Table of Debye temperature, longitudinal speed of sound, elastic constant C11 and shear modulus for crystals that contain tin

The following table holds the Debye temperature, longitudinal speed of sound, elastic constant C11 and shear modulus of 7 crystals that contain tin. The values come from calculations in VASP 6.6.1 with PBEsol.

```json
[
  {"crystal": "Tl2SnF6 (Fm-3m)", "elastic Debye temperature (K)": 120.86, "longitudinal speed of sound (km/s)": 2.07, "C11 (GPa)": 28.67, "shear modulus (GPa)": 5.9},
  {"crystal": "CaSn3Se4 (Pm-3m)", "elastic Debye temperature (K)": 255.19, "longitudinal speed of sound (km/s)": 4.09, "C11 (GPa)": 137.47, "shear modulus (GPa)": 29.5},
  {"crystal": "Ba2SnS3 (P-3m1)", "elastic Debye temperature (K)": 251.97, "longitudinal speed of sound (km/s)": 4.27, "C11 (GPa)": 81.83, "shear modulus (GPa)": 25.4},
  {"crystal": "CdSn3S4 (Pm-3m)", "elastic Debye temperature (K)": 267.47, "longitudinal speed of sound (km/s)": 4.33, "C11 (GPa)": 144.91, "shear modulus (GPa)": 28.3},
  {"crystal": "SrSn2PbO6 (P4/mmm)", "elastic Debye temperature (K)": 473.99, "longitudinal speed of sound (km/s)": 6.01, "C11 (GPa)": 299.20, "shear modulus (GPa)": 89.9},
  {"crystal": "CaSnO3 (R-3)", "elastic Debye temperature (K)": 470.04, "longitudinal speed of sound (km/s)": 6.37, "C11 (GPa)": 241.02, "shear modulus (GPa)": 57.7},
  {"crystal": "GeSn2N4 (R3m)", "elastic Debye temperature (K)": 562.97, "longitudinal speed of sound (km/s)": 6.83, "C11 (GPa)": 355.29, "shear modulus (GPa)": 109.5}
]
```

In the table, the longitudinal speed of sound of GeSn2N4 (6.83 km/s) is the highest, and that of Tl2SnF6 (2.07 km/s) the lowest. The longitudinal speed of sound and the Debye temperature tend to rise together: where the longitudinal speed of sound is higher, the Debye temperature is mostly higher as well. Compared with CaSn3Se4, Ba2SnS3 has a higher longitudinal speed of sound (4.27 km/s against 4.09 km/s) but a Debye temperature that is lower (251.97 K against 255.19 K). This pair runs against the tendency.